Table of lattice parameter c, density and volume per atom for crystals with the rutile structure

Here are 8 crystals with the rutile structure. The columns show lattice parameter c, density and volume per atom. These are calculated values. The method is MACE-MPA-0, and the program is MACE.

```
crystal	c (Å)	density (g/cm³)	volume per atom (Å³)
IrSe2	3.91	9.1	21.285
Ti2N	3.02	4.9	12.309
FeF2	3.34	4.0	12.947
Zr2N	3.30	6.7	16.251
CaBr2	4.39	3.2	34.655
TiSe2	3.57	4.9	23.364
W2N	2.95	16.7	12.620
Hf2N	3.24	13.2	15.504
```

- The volume per atom and the lattice parameter c tend to rise together. A larger volume per atom usually comes with a larger lattice parameter c. Some crystals may not follow.
- An exception is Zr2N compared with FeF2. Its volume per atom is larger: 16.251 Å³ versus 12.947 Å³. Its lattice parameter c is smaller: 3.30 Å versus 3.34 Å.
- One element moves down its group in Ti2N 3.02 Å, Zr2N 3.30 Å, Hf2N 3.24 Å. The lattice parameter c rises at some steps and falls at others.